### Computed distance to the site's neighbours, maximum gap near the Fermi level and substitution energy of selected calcium-doped crystals

Calculations with PBEsol in GPAW provide the distance to the site's neighbours, maximum gap near the Fermi level and substitution energy of the 7 calcium-doped crystals compiled below.

<table>
<tr><th>crystal</th><th>crystal structure</th><th>defect</th><th>mean distance to neighbours (Å)</th><th>max. gap near the Fermi level (eV)</th><th>substitution energy (eV)</th></tr>
<tr><td>LiC</td><td>Immm</td><td>Ca-doped, cell of 32 atoms</td><td>2.525</td><td>2.8</td><td>0.71</td></tr>
<tr><td>SnS2</td><td>I4_1/amd</td><td>Ca-doped, cell of 24 atoms</td><td>2.806</td><td>0.9</td><td>-0.40</td></tr>
<tr><td>KHF2</td><td>I4/mcm</td><td>Ca-doped, cell of 32 atoms</td><td>2.396</td><td>6.7</td><td>0.97</td></tr>
<tr><td>CsKH2F4</td><td>I422</td><td>Ca-doped, cell of 32 atoms</td><td>2.401</td><td>6.1</td><td>0.78</td></tr>
<tr><td>CsRbInAgBr6</td><td>F-43m</td><td>Ca-doped, cell of 40 atoms</td><td>2.778</td><td>0.3</td><td>-4.22</td></tr>
<tr><td>Sc2CdS4</td><td>spinel</td><td>Ca-doped, cell of 28 atoms</td><td>2.615</td><td>1.2</td><td>-2.48</td></tr>
<tr><td>Na2S</td><td>Pnma</td><td>Ca-doped, cell of 24 atoms</td><td>2.830</td><td>2.0</td><td>-0.02</td></tr>
</table>

- Crystals with a larger maximum gap near the Fermi level tend to have a smaller distance to the site's neighbours.
- Ca-doped Na2S and Ca-doped CsRbInAgBr6 run counter to this trend. The maximum gap near the Fermi level is 2.0 eV for Ca-doped Na2S and 0.3 eV for Ca-doped CsRbInAgBr6, whereas the distance to the site's neighbours is 2.830 Å and 2.778 Å, so that the distance to the site's neighbours of Ca-doped Na2S is larger despite its larger maximum gap near the Fermi level.
- The mean distance to the site's neighbours is 2.750 Å among the 3 crystals that contain sulfur and 2.525 Å among the remainder.
- The distance to the site's neighbours of Ca-doped Na2S, 2.830 Å, is the largest distance to the site's neighbours in the set. At the other end lies Ca-doped KHF2, with 2.396 Å.

Only neutral defects are treated, and their energies are referenced to the pure elements, with which atoms are exchanged.